### Crystals of space group R-3m that contain selenium and their band gaps

Below you'll find 6 crystals of space group R-3m that contain selenium with their band gaps. These are calculated values. The method was WC, run in GPAW 26.7.0. The structures were not relaxed with the method used here. That step was done with r2SCAN. Mean atomic mass needs no calculation here. The formula alone gives it.

| crystal | band gap (eV) | mean atomic mass (u) |
|---|---|---|
| In2TeSe | 0.0 | 109 |
| Bi2Se3 | 0.0 | 131 |
| Pb2SeS | 0.3 | 131 |
| MgPbSe2 | 0.7 | 97 |
| Rb2PbSeSO6 | 3.0 | 53 |
| Rb2CdSeSO6 | 3.2 | 45 |

For the 3 crystals that contain sulfur, I get a mean band gap of 2.2 eV. The remaining ones give 0.2 eV. Band gap and mean atomic mass mostly move in opposite directions. Where the band gap is larger, the mean atomic mass is usually lower. Pb2SeS is one case that doesn't fit. Its band gap of 0.3 eV is larger than the 0.0 eV of In2TeSe. Its mean atomic mass of 131 u is higher than the 109 u of In2TeSe.